## Overview of the density of states near the Fermi level, mean nearest-neighbour distance and surface energy of films that contain iridium

I computed the density of states near the Fermi level, mean nearest-neighbour distance and surface energy of 12 films that contain iridium at the PBE level with CP2K 2026.2, and the table below summarizes the values.

| crystal | crystal structure | film | DOS within 0.2 eV of the Fermi level (states/eV per atom) | mean nearest-neighbour distance (Å) | surface energy (J/m²) |
|---|---|---|---|---|---|
| PdIr(110) | P4/mmm | 5.8 Å | 1.70 | 2.688 | 2.165 |
| Pd2Ir(010) | Cmmm | 17.4 Å | 1.67 | 2.710 | 2.441 |
| IrRu(11-20) | WC type | 8.2 Å | 1.56 | 2.601 | 3.274 |
| PtIr3(001) | Pmmn | 10.9 Å | 1.26 | 2.657 | 2.972 |
| NiIrGe(001) | P4/nmm | 18.3 Å | 0.93 | 2.459 | 1.536 |
| IrO2(100) | rutile | 6.8 Å | 0.81 | 1.961 | 1.994 |
| TiIrSi2(010) | Pmc2_1 | 9.3 Å | 0.69 | 2.404 | 1.613 |
| TiIrO4(010) | P2_1/c | 4.8 Å | 0.69 | 1.873 | 1.269 |
| PdIrGe(100) | P4/nmm | 9.7 Å | 0.63 | 2.479 | 1.389 |
| LaIr2As2(100) | P4/nmm | 8.7 Å | 0.55 | 2.601 | 0.962 |
| NiPd2IrGe2(010) | P2_1/m | 7.5 Å | 0.53 | 2.450 | 1.466 |
| TiIr2WO8(001) | Immm | 9.8 Å | 0.33 | 1.953 | 0.799 |

The mean nearest-neighbour distance and the density of states near the Fermi level mostly rise together in this table: a larger mean nearest-neighbour distance usually goes with a higher density of states near the Fermi level. The tendency does not hold for LaIr2As2(100) and IrO2(100). The mean nearest-neighbour distance of LaIr2As2(100) is larger (2.601 Å, against 1.961 Å for IrO2(100)). Its density of states near the Fermi level is lower (0.55 states/eV per atom, against 0.81 states/eV per atom). Another exception concerns NiPd2IrGe2(010) and TiIrO4(010). Although the mean nearest-neighbour distance of NiPd2IrGe2(010) is larger (2.450 Å compared with 1.873 Å), its density of states near the Fermi level (0.53 states/eV per atom) is lower than that of TiIrO4(010) (0.69 states/eV per atom).